Here we turn to 15 films with (111) faces, whose surface energy and mean nearest-neighbour distance were calculated with PET-OMAD-S. All calculations were made in UPET, and the table below sets out the results.

```json
[
  {"crystal": "Rb2PdCl6(111)", "crystal structure": "Fm-3m", "film": "5.7 Å", "surface energy (J/m²)": 0.1, "mean nearest-neighbour distance (Å)": 2.543},
  {"crystal": "Rb2WCl6(111)", "crystal structure": "Fm-3m", "film": "17.0 Å", "surface energy (J/m²)": 0.1, "mean nearest-neighbour distance (Å)": 2.601},
  {"crystal": "NaPb3(111)", "crystal structure": "Cu3Au type", "film": "14.0 Å", "surface energy (J/m²)": 0.3, "mean nearest-neighbour distance (Å)": 3.339},
  {"crystal": "CdF2(111)", "crystal structure": "fluorite", "film": "6.2 Å", "surface energy (J/m²)": 0.4, "mean nearest-neighbour distance (Å)": 2.334},
  {"crystal": "Mg2Ge(111)", "crystal structure": "antifluorite", "film": "11.0 Å", "surface energy (J/m²)": 0.6, "mean nearest-neighbour distance (Å)": 2.717},
  {"crystal": "Ag(111)", "crystal structure": "fcc", "film": "16.4 Å", "surface energy (J/m²)": 1.0, "mean nearest-neighbour distance (Å)": 2.856},
  {"crystal": "Al2Au(111)", "crystal structure": "antifluorite", "film": "13.9 Å", "surface energy (J/m²)": 1.1, "mean nearest-neighbour distance (Å)": 2.579},
  {"crystal": "NiAu3(111)", "crystal structure": "Cu3Au type", "film": "4.6 Å", "surface energy (J/m²)": 1.1, "mean nearest-neighbour distance (Å)": 2.640},
  {"crystal": "Au3Pd(111)", "crystal structure": "Cu3Au type", "film": "7.1 Å", "surface energy (J/m²)": 1.2, "mean nearest-neighbour distance (Å)": 2.818},
  {"crystal": "LaB6(111)", "crystal structure": "Pm-3m", "film": "11.9 Å", "surface energy (J/m²)": 1.5, "mean nearest-neighbour distance (Å)": 1.835},
  {"crystal": "Pt(111)", "crystal structure": "fcc", "film": "13.6 Å", "surface energy (J/m²)": 1.6, "mean nearest-neighbour distance (Å)": 2.761},
  {"crystal": "TiPt3(111)", "crystal structure": "Cu3Au type", "film": "6.8 Å", "surface energy (J/m²)": 1.9, "mean nearest-neighbour distance (Å)": 2.703},
  {"crystal": "Rh2P(111)", "crystal structure": "antifluorite", "film": "9.5 Å", "surface energy (J/m²)": 1.9, "mean nearest-neighbour distance (Å)": 2.355},
  {"crystal": "Ru(111)", "crystal structure": "fcc", "film": "11.0 Å", "surface energy (J/m²)": 2.5, "mean nearest-neighbour distance (Å)": 2.585},
  {"crystal": "W(111)", "crystal structure": "bcc", "film": "13.8 Å", "surface energy (J/m²)": 3.8, "mean nearest-neighbour distance (Å)": 2.642}
]
```

Rb2WCl6(111) and W(111) have nearly the same mean nearest-neighbour distance, 2.601 Å and 2.642 Å, but clearly different surface energy: 0.1 J/m² for Rb2WCl6(111) and 3.8 J/m² for W(111). One looks in vain here for a clear link between the mean nearest-neighbour distance and the surface energy.